**Films with (11-20) faces compared by electron affinity, ionisation energy and band gap**

The table lists 10 films with (11-20) faces with their electron affinity, ionisation energy and band gap. We calculate all values with LAK in VASP 6.6.1. The geometries are those relaxed with PBEsol, not with the method used for the values.

```
crystal            crystal structure             film  electron affinity (eV)  ionisation energy (eV)  band gap (eV)
MgO(11-20)                  P6_3/mmc           10.5 Å                   2.034                   5.631            3.6
Si3Sn(11-20)                    P3m1  6.0 Å, H-capped                   2.767                   5.345            2.6
MgTiBi2O6(11-20)                 R-3           11.3 Å                   3.503                   5.902            2.4
MgZnCd3Te5(11-20)                R3m            9.0 Å                   3.350                   5.580            2.2
CsInO2(11-20)               P6_3/mmc            5.1 Å                   1.922                   3.990            2.1
Mg3P2(11-20)                   P-3m1           12.4 Å                   2.909                   4.554            1.6
AlGaSbAs(11-20)                 P3m1            8.3 Å                   3.800                   5.157            1.4
Ga4InP5(11-20)                   R3m            5.9 Å                   4.796                   5.693            0.9
LiCoO2(11-20)                   R-3m            7.0 Å                   4.393                   4.768            0.4
BiSb(11-20)                      R3m           11.1 Å                   4.192                   4.363            0.2
```

BiSb(11-20) shows the smallest band gap, 0.2 eV. MgO(11-20) shows the largest, 3.6 eV. As a rule, a larger band gap comes with a smaller electron affinity. The rule is a tendency, not a law. An exception is Si3Sn(11-20) against CsInO2(11-20). Its band gap is larger (2.6 eV against 2.1 eV), yet its electron affinity is larger (2.767 eV against 1.922 eV). The 4 crystals that contain magnesium have a mean band gap of 2.5 eV. The others have a mean of 1.3 eV.